This table holds calculated band gaps for 10 crystals that contain magnesium. The method is PBEsol, and the program is VASP. Structures were relaxed beforehand with r2SCAN. Unlike the other columns, mean atomic mass is taken from the formula rather than calculated.

| crystal | structure | band gap (eV) | mean atomic mass (u) |
|---|---|---|---|
| Sr2MgWO6 | I4/m | 2.875 | 47.94 |
| Mg3Zn2Cd3Se8 | Pm | 1.144 | 73.29 |
| Mg4Cd3O7 | C2/m | 0.953 | 39.03 |
| La2MgInAg4 | P4/mmm | 0.000 | 106.05 |
| LaMgAg2 | Heusler | 0.000 | 94.74 |
| MgO | rock salt | 4.687 | 20.15 |
| Mg4Zn2CdO7 | C2/m | 1.551 | 32.31 |
| MgHfAl2O6 | P4/mmm | 2.196 | 35.28 |
| MgCdSe2 | R3m | 1.208 | 73.66 |
| Mg4Zn3O7 | C2/m | 2.182 | 28.95 |

The 6 entries that contain oxygen average 2.407 eV in band gap, against 0.588 eV for all other entries. Crystals with a larger band gap mostly have a lower mean atomic mass. Sr2MgWO6 and Mg4Zn2CdO7 break the pattern. The band gap of Sr2MgWO6 is larger (2.875 eV against 1.551 eV), but its mean atomic mass is higher (47.94 u against 32.31 u).